# Computed elastic constant C44, mean nearest-neighbour distance, shear modulus and formation energy of crystals that contain copper

Collected below are the elastic constant C44, mean nearest-neighbour distance, shear modulus and formation energy of 12 crystals that contain copper, obtained from MACE-MPA-0 calculations carried out with MACE.

```
crystal             C44 (GPa)  mean nearest-neighbour distance (Å)  shear modulus (GPa)  formation energy (eV/atom)
AlCuTe2 (R3m)            14.4                               2.5958                17.78                       -0.31
GaTlCu2S4 (I-42m)        32.5                               2.3586                23.58                       -0.41
LaCeCu2Sn2 (P-3m1)       43.8                               2.8707                34.06                       -0.54
CaNiCuP2 (I-4m2)         53.5                               2.4717                50.18                       -0.71
ZnCu (CsCl type)         83.7                               2.5665                33.88                       -0.09
Ti2CoCu3W2 (I4mm)        71.6                               2.5640                28.56                        0.05
CuSnAs2 (I-42d)          26.2                               2.4606                20.22                       -0.03
Al4NiCu2 (R3m)           39.2                               2.5817                38.29                       -0.05
Cu2PS4 (I-42m)           28.5                               2.1329                18.19                       -0.26
AlCu2W (Heusler)         95.3                               2.5927                44.68                        0.25
CuSnP2 (I-42d)           29.5                               2.3578                23.03                       -0.03
Ga3CuP2Te2 (P-4m2)       36.1                               2.4676                28.48                       -0.35
```

Of the crystals listed, CaNiCuP2 has the highest shear modulus, at 50.18 GPa, and AlCuTe2 the lowest, at 17.78 GPa. Crystals with a higher elastic constant C44 tend to have a higher shear modulus as well. The tendency is not without exceptions. Thus Ti2CoCu3W2 has a higher elastic constant C44 than Al4NiCu2 (71.6 GPa against 39.2 GPa), yet its shear modulus is lower: 28.56 GPa compared with 38.29 GPa.